Computed mean nearest-neighbour distance and band gap for films with (110) faces that contain chlorine

For 11 films with (110) faces that contain chlorine, the mean nearest-neighbour distance and band gap were calculated with PBEsol in GPAW 26.7.0. The values are collected in the following table.

| crystal | crystal structure | film | mean nearest-neighbour distance (Å) | band gap (eV) |
|---|---|---|---|---|
| CuCl(110) | zinc blende | 13.1 Å | 2.2449 | 1.12 |
| CsCl(110) | CsCl type | 23.0 Å | 3.4992 | 4.53 |
| CsLi2Cl3(110) | Cmcm | 21.9 Å | 2.5116 | 5.33 |
| Li3ICl2(110) | I4/mmm | 13.7 Å | 2.5221 | 4.66 |
| Cs2WI2Cl4(110) | – | 7 Å, I at the surface | 2.6916 | 0.00 |
| Cs5Br2Cl3(110) | – | 14 Å, Br at the surface | 3.5234 | 4.11 |
| Cs2WCl6(110) | – | 7 Å, Cl at the surface | 2.6085 | 0.00 |
| PbCl2(110) | fluorite | 9.8 Å | 2.7682 | 3.37 |
| LiCl(110) | rock salt | 5.4 Å | 2.4728 | 4.63 |
| Cs2WBr2Cl4(110) | – | 7 Å, Br at the surface | 2.6473 | 0.00 |
| KNaCl2(110) | – | 9 Å, Na at the surface | 2.8351 | 4.15 |

The 3 crystals that contain tungsten have a mean band gap of 0.00 eV, while the others average 3.99 eV. No clear trend connects the band gap with the mean nearest-neighbour distance among these crystals.